## Minimum direct gap, ionisation energy and electron affinity of films that contain gallium

Below are minimum direct gap, ionisation energy and electron affinity of 16 films that contain gallium. We calculated them with CP2K at the PBE+D3(BJ) level. We did not relax the structures again here. They had already been relaxed with PBE.

| crystal | crystal structure | film | minimum direct gap (eV) | ionisation energy (eV) | electron affinity (eV) |
|---|---|---|---|---|---|
| GaIn2SbAs2(11-20) | P3m1 | 8.8 Å | 0.786 | 4.76 | 3.978 |
| Ga2In3As5(010) | Cm | 4.2 Å | 1.732 | 5.04 | 3.513 |
| CsGaS2(001) | C2/c | 11.1 Å | 2.628 | 5.20 | 2.575 |
| GaInN2(100) | Pmn2_1 | 10.2 Å | 0.789 | 5.50 | 4.726 |
| Ga2InSb3(010) | Imm2 | 13.5 Å | 0.480 | 4.47 | 3.985 |
| GaInAsN(11-20) | P3m1 | 3.8 Å | 1.753 | 5.33 | 3.632 |
| Al2Ga2InAs5(010) | Cm | 8.2 Å | 1.306 | 5.10 | 3.939 |
| Al3Ga2SbAs4(11-20) | R3m | 8.3 Å | 1.382 | 4.96 | 3.950 |
| Ga3AlAs4(010) | Cm | 10.2 Å | 1.271 | 5.21 | 3.940 |
| Al3Ga2Sb5(010) | Cm | 8.8 Å | 0.975 | 4.79 | 4.018 |
| AlGaPN(11-20) | R3m | 5.3 Å | 0.836 | 5.26 | 4.602 |
| GaIn4P5(11-20) | R3m | 4.2 Å | 2.003 | 5.64 | 3.726 |
| GaAlAs2(11-20) | R3m | 8.1 Å | 1.392 | 5.15 | 4.037 |
| GaInAs2(11-20) | P3m1 | 8.4 Å | 1.145 | 5.00 | 3.856 |
| Al2Ga2C3(11-20) | R-3m | 6.7 Å | 1.188 | 4.78 | 3.592 |
| GaInSb2(11-20) | R3m | 6.8 Å | 0.464 | 4.63 | 4.437 |

Of all entries, CsGaS2(001) has the largest minimum direct gap, 2.628 eV. GaInSb2(11-20) has the smallest one, 0.464 eV. The electron affinity and the minimum direct gap tend to move in opposite directions. GaAlAs2(11-20) and GaInAs2(11-20) go against this tendency. GaAlAs2(11-20) has the larger electron affinity (4.037 eV against 3.856 eV), but its minimum direct gap is larger (1.392 eV against 1.145 eV).